Computed minimum direct gaps for a set of crystals that contain phosphorus

We compute the minimum direct gaps of 13 crystals that contain phosphorus with PBE+D3(BJ), using SIESTA, and collect the results in the table below. Unlike the other columns, the mean atomic mass is not a calculated result. It follows from the formula alone.

```
crystal	structure	minimum direct gap (eV)	mean atomic mass (u)
Al2Ga2As3P	Cm	1.1	56.14
GaInP2	P3m1	0.7	61.62
Al4BiSbP2	Pmm2	0.3	62.58
GeP	C2/m	0.4	51.80
Al3InP4	P-43m	1.7	39.96
CaCd2P2	P-3m1	1.1	65.37
GaInP2	R3m	0.7	61.62
Ga4As3P	Pm	0.7	66.83
SiP2O7	P2_1/c	4.8	20.20
BP	zinc blende	3.4	20.89
InP	wurtzite	0.7	72.90
Al3SbAsP	Cm	0.8	51.43
AlInP2	P-4m2	1.8	50.94
```

The minimum direct gap and the mean atomic mass run in opposite directions: where the minimum direct gap is larger, the mean atomic mass is usually lower. The trend does not hold for CaCd2P2 and GeP. Although the minimum direct gap of CaCd2P2 is larger (1.1 eV against 0.4 eV), its mean atomic mass is higher (65.37 u against 51.80 u). SiP2O7 has the largest minimum direct gap in the table (4.8 eV), and Al4BiSbP2 has the smallest minimum direct gap (0.3 eV).